The table lists the band gap, effective hole mass and effective electron mass of 11 crystals that contain sulfur, calculated at the r2SCAN level with the unnamed code. Values of the mean atomic mass follow from the formula of each crystal and are not calculation results.

```
crystal     structure  band gap (eV)  hole mass (mₑ)  electron mass (mₑ)  mean atomic mass (u)
Mg2ZnHgS4       I-42m          2.186            0.50                0.22                    55
Ti4SN4O            Cm          2.097            3.26                1.00                    30
NaLiCu2S2        Immm          1.919            1.16                0.44                    37
Zn3TeSeS         Imm2          1.610            0.29                0.14                    72
InAg2BS4          I-4          1.466            0.78                0.20                    59
ZrS2           Pca2_1          1.261            0.44                1.03                    52
MgHgS2           P3m1          1.164            0.39                0.15                    72
CdPb2SeS2       P-3m1          0.908            0.48                0.27                   112
Ga2CuAuS4         I-4          0.811            0.44                0.13                    66
Cd5Te2Se2S        R3m          0.516            0.23                0.09                   101
InTl3S4          I422          0.427            0.54                0.29                   107
```

The mean atomic mass generally runs counter to the band gap, being lower in crystals whose band gap is larger. One departure from the trend concerns Mg2ZnHgS4 and NaLiCu2S2: the band gap of Mg2ZnHgS4 is larger (2.186 eV versus 1.919 eV), yet its mean atomic mass (55 u) is higher than that of NaLiCu2S2 (37 u).